Data brief: defect formation energy and maximum shift of a host atom of point defects in crystals that contain germanium

For 13 point defects in crystals that contain germanium, the defect formation energy and maximum shift of a host atom were calculated with PBEsol using the unnamed code. The results are tabulated below.

\begin{tabular}{lrrrr}
\hline
crystal & crystal structure & defect & defect formation energy (eV) & max. shift of a host atom (Å) \\
\hline
Si4GeC3 & P-4m2 & F interstitial, cell of 33 atoms & -2.313 & 1.60 \\
Si2GeN4 & Pm & Ge vacancy (site 2 of 2), cell of 41 atoms & 9.396 & 0.20 \\
LaTiGe2 & Cmcm & La-on-Ti antisite, cell of 32 atoms & 1.618 & 0.24 \\
LaRhGe3 & Fmm2 & Ge vacancy (4-fold site), +1.2\% biaxial strain in the (110) plane, cell of 24 atoms & 2.231 & 0.09 \\
Zr3Ti3SiGe2 & P-62m & Ge vacancy, cell of 26 atoms & 4.326 & 0.04 \\
Ti5Ge3N & P6\_3/mcm & N-on-Ge antisite, cell of 36 atoms & 1.223 & 0.34 \\
SiGe9 & I-4 & Ge-on-Si antisite, cell of 40 atoms & -0.035 & 0.04 \\
Ge2Sn & P3m1 & F interstitial, cell of 25 atoms & -2.157 & 0.04 \\
NiPdGe & P4/nmm & Ge vacancy, cell of 23 atoms & 2.751 & 0.07 \\
IrGeP & Pmn2\_1 & Ge-on-Ir antisite, cell of 24 atoms & 3.445 & 0.20 \\
Ge2SiN4 & Cc & N vacancy (site 2 of 4), cell of 27 atoms & 3.260 & 0.25 \\
Ge7Sn & Pmn2\_1 & Ge vacancy (site 6 of 7), cell of 31 atoms & 1.997 & 0.51 \\
Zr2Ti2Si3Ge & Pm & O interstitial, cell of 33 atoms & -2.019 & 0.23 \\
\hline
\end{tabular}

No clear relation between the maximum shift of a host atom and the defect formation energy appeared in this table. The defect formation energy was highest for the Ge vacancy in Si2GeN4, with 9.396 eV, and lowest for the F interstitial in Si4GeC3, with -2.313 eV.

The defect energies assumed neutral defects and exchange of atoms with the pure elements.